Volume per atom, density and band gap, crystals that contain magnesium

The table lists volume per atom, density and band gap for 9 crystals that contain magnesium, calculated with HISS in the unnamed plane-wave code. The mean atomic mass is fixed by the formula and is not a result of the runs.

| crystal | structure | volume per atom (Å³) | density (g/cm³) | mean atomic mass (u) | band gap (eV) |
|---|---|---|---|---|---|
| MgO2 | Pa-3 | 9.281 | 3.358 | 18.8 | 8.0 |
| MgO | wurtzite | 11.670 | 2.867 | 20.2 | 6.2 |
| MgZnO2 | P3m1 | 11.696 | 4.319 | 30.4 | 4.5 |
| MgHfN2 | P3m1 | 12.312 | 7.782 | 57.7 | 4.1 |
| Mg2Si | antifluorite | 21.145 | 2.008 | 25.6 | 0.7 |
| MgZr3 | I4/mmm | 22.715 | 5.446 | 74.5 | 0.0 |
| BaMgGa3 | I-4m2 | 23.616 | 5.215 | 74.2 | 0.0 |
| MgTe | NiAs type | 26.070 | 4.838 | 76.0 | 1.8 |
| MgHg4Te5 | I-4m2 | 34.377 | 7.075 | 146.5 | 0.8 |

Crystals that contain oxygen (3 of them) average 6.2 eV in band gap. The others average 1.2 eV. A larger band gap generally goes with a smaller volume per atom here, though not in every case. MgHg4Te5 and MgZr3 go against this: MgHg4Te5 has the larger band gap (0.8 eV against 0.0 eV) but the larger volume per atom (34.377 Å³ against 22.715 Å³).